Band gaps: calculated values for crystals that contain fluorine

For 6 crystals that contain fluorine, the band gaps were calculated with PBEsol+U in FLEUR. The results are listed in the table below. The crystal structures were relaxed beforehand with PBEsol. The mean atomic mass follows from the formula of each crystal and therefore does not depend on the calculations.

```
crystal  structure  band gap (eV)  mean atomic mass (u)
Na2MnF4     I4/mmm           2.39                 25.27
NiF2        rutile           5.12                 32.23
MnF2        rutile           3.52                 30.98
CdCoF4        Cmmm           1.87                 41.22
CoF2        rutile           3.90                 32.31
ZnCdF4        Cmmm           2.90                 42.30
```

Knowing the mean atomic mass of a crystal in this table does not allow a useful estimate of its band gap. The band gap is largest for NiF2 (5.12 eV) and smallest for CdCoF4 (1.87 eV).